Calculated maximum atomic spin moment, distance to the site's neighbours and gap between filled and empty levels of point defects in crystals that contain aluminium

The table lists the maximum atomic spin moment, distance to the site's neighbours and gap between filled and empty levels of 14 point defects in crystals that contain aluminium, which I calculated with PBEsol in the unnamed plane-wave code.

\begin{tabular}{lrrrrr}
\hline
crystal & crystal structure & defect & max. spin moment of an atom (μB) & mean distance to neighbours (Å) & gap between filled and empty levels (eV) \\
\hline
ScAl2InO6 & R3 & Zn-doped, cell of 40 atoms & 0.110 & 2.059 & 0.0 \\
Al3GaO6 & Cm & Zn-doped, cell of 30 atoms & 0.121 & 2.076 & 0.0 \\
Sc2AlInO6 & R3 & Pb-doped, cell of 40 atoms & 0.133 & 2.290 & 0.1 \\
CaAl2O4 & P2\_1/m & Sn-doped, cell of 28 atoms & 0.162 & 2.170 & 0.0 \\
TiAl2O5 & Cmcm & Zn-doped, cell of 48 atoms & 0.208 & 2.034 & 0.1 \\
RbKAl2F8 & Cmmm & Ge-doped, cell of 24 atoms & 0.223 & 1.969 & 0.2 \\
YAlO3 & Pnma & Sn-doped, cell of 40 atoms & 0.224 & 2.149 & 0.1 \\
TaNbAl2O8 & Cm & Zn-doped, cell of 36 atoms & 0.250 & 2.032 & 0.2 \\
AlN & wurtzite & 6.25\% C & 0.324 & 1.960 & 0.3 \\
TaAlO4 & Pbcn & W-doped, cell of 48 atoms & 0.361 & 1.976 & 0.0 \\
Sc2AlGaO6 & Cm & 25\% Mg & 0.367 & 1.975 & 0.0 \\
LiAl10CuO16 & P2/m & Zn-doped, cell of 28 atoms & 0.614 & 1.937 & 0.3 \\
LaAlO3 & R-3c & 7.14\% Ni & 0.755 & 1.930 & 0.0 \\
MgAl2O4 & Cmcm & Co-doped, cell of 70 atoms & 2.817 & 1.998 & 0.2 \\
\hline
\end{tabular}

Co-doped MgAl2O4 has the largest maximum atomic spin moment in the table (2.817 μB), and Zn-doped ScAl2InO6 has the smallest maximum atomic spin moment (0.110 μB). In general, where the maximum atomic spin moment is larger, the distance to the site's neighbours tends to be smaller.

Compared with AlN with 6.25% C, Co-doped MgAl2O4 has a larger maximum atomic spin moment (2.817 μB against 0.324 μB) and still a distance to the site's neighbours that is larger (1.998 Å against 1.960 Å). I find a further exception in Zn-doped ScAl2InO6 and Sn-doped CaAl2O4. For Zn-doped ScAl2InO6 I get a maximum atomic spin moment of 0.110 μB and a distance to the site's neighbours of 2.059 Å, whereas Sn-doped CaAl2O4, with the larger maximum atomic spin moment of 0.162 μB, has a distance to the site's neighbours of 2.170 Å, which is larger.